## Lattice parameter c, effective electron mass and density of crystals of space group C2/m that contain oxygen

Using r2SCAN in the unnamed code, we calculated the lattice parameter c, effective electron mass and density of 9 crystals of space group C2/m that contain oxygen, and the results are listed below. The mean atomic mass is not a calculated result. It follows directly from the formula.

| crystal | c (Å) | mean atomic mass (u) | electron mass (mₑ) | density (g/cm³) |
|---|---|---|---|---|
| ScAlGa2O6 | 4.8616 | 30.7 | 0.4 | 5.038 |
| La2ScGaO6 | 5.6409 | 48.8 | 1.0 | 6.479 |
| Lu2ScAlO6 | 5.3087 | 51.8 | 0.6 | 7.774 |
| Y2ScAlO6 | 5.3922 | 34.6 | 1.0 | 5.092 |
| Pb2SO5 | 7.0767 | 65.8 | 0.6 | 6.950 |
| La2ScAlO6 | 5.5751 | 44.6 | 0.9 | 6.136 |
| ScAlIn2O6 | 5.1817 | 39.8 | 0.3 | 5.986 |
| Pb2TeO5 | 7.3815 | 77.7 | 0.6 | 7.331 |
| La2ScInO6 | 5.7769 | 53.4 | 1.4 | 6.463 |

At the top end of the density range sits Lu2ScAlO6 with 7.774 g/cm³, and at the bottom end sits ScAlGa2O6 with 5.038 g/cm³. A higher density mostly comes with a higher mean atomic mass in this table, though not in every case. Exceptions exist. For Lu2ScAlO6, the density is 7.774 g/cm³ and the mean atomic mass 51.8 u, for Pb2SO5 they are 6.950 g/cm³ and 65.8 u, so the density of Lu2ScAlO6 is higher while its mean atomic mass is lower. Pb2SO5 has the heavier atoms, yet it is less dense than Lu2ScAlO6. Its atoms take up more room, 15.722 Å³ per atom compared with 11.062 Å³, and that fully accounts for the result, because density is mean atomic mass over volume per atom. A mean density of 6.005 g/cm³ applies to the 5 crystals that contain aluminium, against 6.806 g/cm³ for all other entries.